## Results on maximum zone-centre phonon frequency without LO shift and minimum optical phonon frequency for crystals of three elements

For 8 crystals of three elements, maximum zone-centre phonon frequency without LO shift and minimum optical phonon frequency were calculated with UPET 0.3.1 at the PET-OMat-S level, and the results are collected below.

| crystal | structure | max. phonon at Γ, no LO shift (cm⁻¹) | min. optical phonon at Γ (cm⁻¹) |
|---|---|---|---|
| Y3ScAu4 | Im-3m | 157.6 | -26 |
| K3Au3Sb2 | R-3m | 180.6 | 27 |
| GaNi2Ru | Heusler | 199.4 | 137 |
| KLaAl8 | C2/m | 365.0 | 78 |
| NiAuSi2 | Pmn2_1 | 374.6 | 44 |
| TaNbC | P3m1 | 629.5 | 140 |
| V4HCl | P-1 | 874.8 | -445 |
| ZnSO4 | F-43m | 1112.3 | -123 |

For minimum optical phonon frequency, the range runs from -445 cm⁻¹ for V4HCl up to 140 cm⁻¹ for TaNbC. Here, minimum optical phonon frequency seems unrelated to maximum zone-centre phonon frequency without LO shift. For the phonon frequencies listed here, any negative value denotes an imaginary frequency. Such a value means the structure, as set up, is not stable.